The volume per atom and lattice parameter c in the following table are calculated values. They were obtained with PBEsol in Quantum ESPRESSO 7.5 for 9 crystals of space group P4_12_12.

```
crystal,volume per atom (Å³),c (Å)
NaFeO2,14.032,7.289
SiSe2,25.099,8.371
LiGaO2,11.166,6.375
TeO2,14.461,7.429
SiO2,14.745,7.004
LiAlO2,10.489,6.264
CO2,7.551,5.582
LiInO2,13.363,6.599
SnF2,17.568,8.221
```

The lattice parameter c and the volume per atom tend to move together in this table, although not every pair of crystals follows the pattern. NaFeO2 and SiO2 go against this tendency. The lattice parameter c is 7.289 Å for NaFeO2 and 7.004 Å for SiO2, so it is larger for NaFeO2, but the volume per atom of NaFeO2 is smaller: 14.032 Å³ compared with 14.745 Å³. Of all crystals in the table, SiSe2 has the largest volume per atom (25.099 Å³), and CO2 has the smallest volume per atom (7.551 Å³).